### Results for crystals of three elements: mean nearest-neighbour distance and density

This section reports mean nearest-neighbour distance and density of 7 crystals of three elements, computed with SevenNet-0 in SevenNet. The mean atomic mass requires no calculation beyond the formula of each crystal.

| crystal | mean atomic mass (u) | mean nearest-neighbour distance (Å) | density (g/cm³) |
|---|---|---|---|
| Si2GeN4 (Imma) | 26.40 | 1.84 | 4.9 |
| CaNbO3 (R-3c) | 36.20 | 2.12 | 4.7 |
| ZrNbN2 (C2/m) | 53.04 | 2.24 | 7.6 |
| ZnHgS2 (P3m1) | 82.52 | 2.42 | 5.8 |
| Al2BiP (P3m1) | 73.48 | 2.49 | 4.7 |
| Fe2PdPt (C2/m) | 103.30 | 2.58 | 12.3 |
| ZrVMn (Imma) | 65.70 | 2.65 | 7.1 |

Crystals with a higher mean atomic mass tend to have a larger mean nearest-neighbour distance as well, though not in every case. A counterexample is ZnHgS2 against ZrVMn: its mean atomic mass is higher (82.52 u against 65.70 u), but its mean nearest-neighbour distance of 2.42 Å is smaller than the 2.65 Å of ZrVMn. The mean nearest-neighbour distance ranges from 1.84 Å for Si2GeN4 to 2.65 Å for ZrVMn.